The table collects LDA results from VASP for the volume per atom, formation energy and density of 13 crystals of three elements. Only the mean atomic mass derives from the formula itself, not from the calculations.

```
crystal      structure  volume per atom (Å³)  formation energy (eV/atom)  density (g/cm³)  mean atomic mass (u)
Ta3Co2Cu        P4/mmm                  13.6                       -0.07            14.69                120.71
Ta3Co8Mo          P3m1                  11.8                       -0.26            13.06                 92.52
WMoN2               Cm                   9.8                       -0.75            13.05                 76.95
TaVSi             P3m1                  15.2                        0.05             9.50                 86.66
FeCo2Si        Heusler                  10.3                       -0.39             8.10                 50.45
NbVGa6            C2/m                  14.4                       -0.30             8.08                 70.27
MgHg4Te5          Imm2                  33.4                       -0.27             7.28                146.47
NbNiSi    half-Heusler                  14.5                       -0.44             6.88                 59.89
PbSnS2             R3m                  30.3                       -0.35             5.35                 97.51
In2Si3O9      P6_3/mcm                  12.1                       -2.65             4.49                 32.71
CsHF2           I4/mcm                  16.5                       -2.52             4.33                 42.98
GaAl3As4           R3m                  22.4                       -0.43             4.17                 56.29
Sr4GeBr4         P-43m                  38.1                       -1.62             3.59                 82.53
```

In most cases, the crystal with the larger volume per atom has the lower density. Compared with In2Si3O9, TaVSi has a larger volume per atom (15.2 Å³ against 12.1 Å³) but a higher density (9.50 g/cm³ against 4.49 g/cm³), contrary to the trend. TaVSi is denser than In2Si3O9 despite its larger volume per atom. The reason lies in the mean atomic mass, 86.66 u for TaVSi against 32.71 u for In2Si3O9, which more than offsets the extra volume because density equals mean atomic mass over volume per atom. With 38.1 Å³, Sr4GeBr4 tops the table in volume per atom, and WMoN2 comes last with 9.8 Å³.

LDA usually gives volumes slightly smaller than measured, and hence densities slightly too high.